We run UPET with PET-OMat-S on 7 crystals of four elements and report their calculated formation energy, longitudinal speed of sound and Debye temperature in the table.

```
crystal	structure	formation energy (eV/atom)	longitudinal speed of sound (km/s)	elastic Debye temperature (K)
NiCuAg4Sn2	Pm	0.04	3.401	193.5
CrAl3Cd2S8	R-3m	-0.90	5.750	354.9
TaNb2CN2	Amm2	-0.91	7.531	653.6
Mg3Zn2CdTe6	Cm	-0.67	3.511	187.4
MgHg5Te3Se3	P3m1	-0.32	2.791	142.3
MnCd4Te4Se	R3m	-0.42	3.213	163.6
Sn2Pb3Se2S3	C2/m	-0.50	3.442	208.7
```

- Where the longitudinal speed of sound is higher, the formation energy is usually lower.
- An exception is NiCuAg4Sn2, whose longitudinal speed of sound of 3.401 km/s is higher than that of MgHg5Te3Se3 (2.791 km/s), while its formation energy, 0.04 eV/atom, is higher than that of MgHg5Te3Se3, −0.32 eV/atom.
- The longitudinal speed of sound barely separates NiCuAg4Sn2 (3.401 km/s) from Sn2Pb3Se2S3 (3.442 km/s), yet their formation energy differs clearly, at 0.04 eV/atom and −0.50 eV/atom.